# Values of net spin moment per atom and degree of spin polarisation near the Fermi level in crystals of four elements

For 8 crystals of four elements, we calculated the net spin moment per atom and degree of spin polarisation near the Fermi level with PBEsol, using Quantum ESPRESSO. The results are collected in the table below. We used structures that had previously been relaxed with PBE. The mean atomic mass is not produced by the calculations but is fixed by the formula.

```
crystal,structure,net moment per atom (μB),mean atomic mass (u),degree of spin polarisation (%)
CdNiAg3Se4,P-43m,0.107,90,2
Hf2TiVN4,P2/m,0.091,64,6
Ba2CrNiO6,P4/mmm,0.155,48,19
Sr2NbVO6,P4/mmm,0.162,42,44
CaFeCoBi2,I-4m2,0.902,115,58
MnFeCoNi,Pmmm,2.170,57,61
Sr2RuSnO6,I4/m,0.200,49,99
Ba2FeMoO6,Fm-3m,0.400,52,100
```

Broadly, where the degree of spin polarisation near the Fermi level is higher, the net spin moment per atom is larger too. One departure concerns Sr2RuSnO6 and CaFeCoBi2. With 99 %, Sr2RuSnO6 has a higher degree of spin polarisation near the Fermi level than CaFeCoBi2 with 58 %, but its net spin moment per atom is smaller: 0.200 μB compared with 0.902 μB. Splitting the table, we find a mean degree of spin polarisation near the Fermi level of 73 % for the 3 crystals that contain iron and of 34 % for all others. The degree of spin polarisation near the Fermi level is highest for Ba2FeMoO6 (100 %) and lowest for CdNiAg3Se4 (2 %).